**Results for sheets that contain aluminium: minimum direct gap, ionisation energy and layer spacing**

Calculations with PBE+D3(BJ) in VASP 6.6.1 provide the minimum direct gap, ionisation energy and layer spacing of 6 sheets that contain aluminium, which are set out in the table below.

\begin{tabular}{lrrrr}
\hline
crystal & form & minimum direct gap (eV) & ionisation energy (eV) & layer spacing (Å) \\
\hline
MgAl2S4 & 2 layers & 2.252 & 5.32 & 12.134 \\
NbAlBr2N2 & 2 layers & 1.929 & 5.46 & 5.654 \\
Al2PCl & 2 layers & 1.809 & 6.05 & 10.989 \\
AlCl3 & 3 layers & 5.321 & 7.78 & 5.877 \\
AlGaCl6 & 2 layers & 3.932 & 7.84 & 5.919 \\
AlClO & 2 layers & 6.055 & 7.85 & 7.833 \\
\hline
\end{tabular}

Of all the crystals listed, AlClO shows the largest minimum direct gap (6.055 eV), while the smallest minimum direct gap belongs to Al2PCl (1.809 eV). There is a general tendency for the ionisation energy to increase along with the minimum direct gap: a larger minimum direct gap usually goes together with a higher ionisation energy. MgAl2S4 runs against this tendency: its minimum direct gap of 2.252 eV is larger than that of Al2PCl (1.809 eV), yet its ionisation energy, 5.32 eV, is lower than the 6.05 eV found for Al2PCl.